We report here the gap between filled and empty levels and maximum atomic spin moment of 7 point defects in crystals that contain lithium, as calculated at the TPSS level in VASP 6.6.1. Structural relaxation had been performed separately, using PBEsol, before the properties were calculated.

| crystal | crystal structure | defect | gap between filled and empty levels (eV) | max. spin moment of an atom (μB) |
|---|---|---|---|---|
| Li2MnF6 | P4_2/mnm | Li vacancy, cell of 35 atoms | 0.0 | 2.593 |
| LiNbF6 | R-3 | 16.7% O | 1.0 | 0.726 |
| LiTa2AgO6 | R3 | Ta vacancy (site 2 of 2), cell of 39 atoms | 0.0 | 0.351 |
| Li2ZrF6 | P-31m | Cu interstitial, cell of 28 atoms | 0.3 | 0.178 |
| Li2NbBiO6 | R3 | Li vacancy (site 2 of 2), cell of 39 atoms | 0.0 | 0.161 |
| LiNbO3 | R3c | Ti-doped, cell of 40 atoms | 0.0 | 0.150 |
| LiCl | Immm | Li interstitial, +1.6% biaxial strain in the (110) plane, cell of 33 atoms | 0.8 | 0.039 |

The Li vacancy in Li2MnF6 shows the largest maximum atomic spin moment (2.593 μB) and the Li interstitial in LiCl the smallest (0.039 μB). We find no evident correlation between the maximum atomic spin moment and the gap between filled and empty levels across these crystals. The 3 crystals that contain fluorine have a mean maximum atomic spin moment of 1.166 μB, compared with 0.175 μB for the remainder.